### Band gap, mean nearest-neighbour distance and formation energy for crystals of four elements: calculated values

For 12 crystals of four elements, we calculated band gap, mean nearest-neighbour distance and formation energy with r2SCAN as implemented in VASP 6.6.1, and the results are collected below.

| crystal | structure | band gap (eV) | mean nearest-neighbour distance (Å) | formation energy (eV/atom) |
|---|---|---|---|---|
| CsLiTeO4 | I-4 | 3.7 | 2.019 | -1.619 |
| Ba3ZrTi2O9 | P4/mmm | 2.2 | 2.171 | -3.503 |
| Ba3Ti2PbO9 | Cmmm | 1.7 | 2.155 | -2.930 |
| Sc2TiPbO6 | R32 | 1.7 | 1.975 | -2.946 |
| YScIn4N6 | Cm | 1.7 | 2.145 | -0.695 |
| Cd2Pb6Se5S3 | Pm | 0.9 | 2.936 | -0.658 |
| TlPd6BBi | P-6 | 0.0 | 2.521 | -0.183 |
| ZrTa5CN5 | P3m1 | 0.0 | 2.200 | -1.222 |
| TiTa2W2C5 | Imm2 | 0.0 | 2.186 | -0.447 |
| MgScInC | P-6m2 | 0.0 | 2.504 | -0.276 |
| Hf2TiC2N | P3m1 | 0.0 | 2.231 | -1.434 |
| Al4TeSeO4 | Cmmm | 0.0 | 2.146 | -1.937 |

The highest formation energy in the table belongs to TlPd6BBi (-0.183 eV/atom), the lowest to Ba3ZrTi2O9 (-3.503 eV/atom). There is a clear tendency in the table for a larger mean nearest-neighbour distance to come with a higher formation energy. The tendency does not hold for Ba3ZrTi2O9 compared with CsLiTeO4. Although the mean nearest-neighbour distance of Ba3ZrTi2O9 is larger, at 2.171 Å against 2.019 Å, its formation energy of -3.503 eV/atom is lower than the -1.619 eV/atom of CsLiTeO4.